## Calculated net spin moment per atom, formation energy and volume per atom for crystals that contain oxygen

For this part of the report, 13 crystals that contain oxygen were calculated with PBE+U in VASP, and their net spin moment per atom, formation energy and volume per atom are given in the table.

| crystal | net moment per atom (μB) | formation energy (eV/atom) | volume per atom (Å³) |
|---|---|---|---|
| Ca2GdTaO6 (P2_1/c) | 0.70 | -3.58 | 13.6 |
| Gd3WCl3O6 (P6_3/m) | 1.61 | -3.09 | 15.2 |
| Cs2V2Cr2O9 (P1) | 0.40 | -2.24 | 20.9 |
| Li2Cr3TeO8 (P6_3mc) | 0.58 | -2.18 | 10.9 |
| Ca2Mg2Fe9O17 (P1) | 0.47 | -2.08 | 11.6 |
| Sr3NiIr2O9 (P6_3/mmc) | 0.00 | -2.05 | 13.0 |
| VCrFeO6 (P4_2nm) | 0.33 | -2.00 | 10.2 |
| NbCo2OsO7 (Cc) | 0.00 | -1.75 | 13.2 |
| CsFeAs3O9 (P-6c2) | 0.30 | -1.71 | 17.1 |
| CsNiSO4 (Pnma) | 0.14 | -1.69 | 19.2 |
| Na14MnFeO9 (P3) | 0.01 | -1.50 | 15.0 |
| LiFePd2O4 (P4/nmm) | 0.00 | -1.26 | 12.6 |
| Fe2Ag4O5 (Fddd) | 0.00 | -0.81 | 13.8 |

I found that a larger net spin moment per atom usually went together with a lower formation energy. This did not hold for CsNiSO4 and Sr3NiIr2O9. The net spin moment per atom of CsNiSO4 was larger, 0.14 μB against 0.00 μB, yet its formation energy was higher, -1.69 eV/atom against -2.05 eV/atom.